### Density of states near the Fermi level, density and mean nearest-neighbour distance computed for crystals that contain vanadium

We calculated the density of states near the Fermi level, density and mean nearest-neighbour distance of 9 crystals that contain vanadium with r2SCAN, using VASP, and the results are collected in the following table. The mean atomic mass is not a calculated quantity but follows directly from the chemical formula.

```
crystal            DOS within 0.2 eV of the Fermi level (states/eV per atom)  mean atomic mass (u)  density (g/cm³)  mean nearest-neighbour distance (Å)
VIr3 (Cu3Au type)                                                      0.480                156.90             18.8                               2.6984
TaVSi2As2 (P4mm)                                                       0.226                 72.98              8.0                               2.5613
TiVSi2Ge2 (C2)                                                         0.340                 50.04              5.9                               2.5351
TiVMoSi6 (P2)                                                          0.360                 40.36              5.0                               2.4991
Hf2VCN2 (P3m1)                                                         0.360                 74.66             11.4                               2.1683
NbV3SiC3 (Immm)                                                        0.671                 38.73              5.8                               2.0986
HfV3N4 (I4/mmm)                                                        0.827                 48.42              8.5                               2.0869
Ta2NbVN4 (P3m1)                                                        0.315                 70.22              9.4                               1.9384
VCoO4 (Cmmm)                                                           0.359                 28.98              5.3                               1.8707
```

The mean atomic mass tends to be higher where the density is higher, although the trend is not strict. An exception is NbV3SiC3: its density (5.8 g/cm³) is higher than that of TiVMoSi6 (5.0 g/cm³), yet its mean atomic mass (38.73 u) is lower than that of TiVMoSi6 (40.36 u). Each atom of TiVMoSi6 occupies more volume than in NbV3SiC3 (13.27 Å³ against 11.04 Å³). This is the whole reason why TiVMoSi6 is the less dense of the two despite its heavier atoms, since density is the mean atomic mass divided by the volume per atom. The 4 crystals that contain silicon have a mean density of 6.2 g/cm³, compared with 10.7 g/cm³ for the remainder. The density ranges from 5.0 g/cm³ for TiVMoSi6 to 18.8 g/cm³ for VIr3.